# Computed lattice parameter a and minimum direct gap of crystals of space group R-3c

We calculate the lattice parameter a and minimum direct gap of 9 crystals of space group R-3c with RPBE in SIESTA and collect the values in the table below.

```
crystal  a (Å)  minimum direct gap (eV)
AlF3      5.15                      7.3
Al2O3     4.83                      5.7
YAlO3     5.34                      5.0
Y2O3      5.85                      4.7
Sc2O3     5.41                      4.2
LaAlO3    5.44                      4.0
AlGaO3    5.04                      2.7
RhF3      5.04                      0.9
In2O3     5.67                      0.8
```

Al2O3 shows the smallest lattice parameter a, 4.83 Å, and Y2O3 the largest, 5.85 Å. Across these crystals, the lattice parameter a does not follow the minimum direct gap in any clear way. Averaged over the 5 crystals that contain aluminium, the lattice parameter a is 5.16 Å. The remaining crystals average 5.49 Å.